### Bulk modulus and elastic constant C33 in crystals that contain barium, computed values

We ran MACE-MPA-0 calculations in MACE for 9 crystals that contain barium. The table shows the resulting bulk modulus and elastic constant C33.

```json
[
  {"crystal": "Ba4NaBi3O", "structure": "I4/mcm", "bulk modulus (GPa)": 24, "C33 (GPa)": 47},
  {"crystal": "Ba2RuPbO6", "structure": "P4/mmm", "bulk modulus (GPa)": 100, "C33 (GPa)": 168},
  {"crystal": "Ba3ZnP2O", "structure": "P4/mmm", "bulk modulus (GPa)": 33, "C33 (GPa)": 124},
  {"crystal": "Ba3Zr2HfO9", "structure": "P4/mmm", "bulk modulus (GPa)": 153, "C33 (GPa)": 290},
  {"crystal": "Ba2SrRu3O9", "structure": "P4/mmm", "bulk modulus (GPa)": 162, "C33 (GPa)": 227},
  {"crystal": "BaIrGe", "structure": "P4/nmm", "bulk modulus (GPa)": 27, "C33 (GPa)": 28},
  {"crystal": "Ba3TaRhO7", "structure": "I4mm", "bulk modulus (GPa)": 109, "C33 (GPa)": 144},
  {"crystal": "Ba2Sn3PbO9", "structure": "P4/mmm", "bulk modulus (GPa)": 136, "C33 (GPa)": 249},
  {"crystal": "BaNbPO2", "structure": "P4/mmm", "bulk modulus (GPa)": 112, "C33 (GPa)": 243}
]
```

The bulk modulus spans from 24 GPa for Ba4NaBi3O to 162 GPa for Ba2SrRu3O9. Compare the elastic constant C33 and bulk modulus columns. Mostly, where the elastic constant C33 is higher, the bulk modulus is higher too. Not all crystals follow it. Ba2Sn3PbO9 has a higher elastic constant C33 than Ba2SrRu3O9, 249 GPa versus 227 GPa. Its bulk modulus, however, is lower: 136 GPa versus 162 GPa.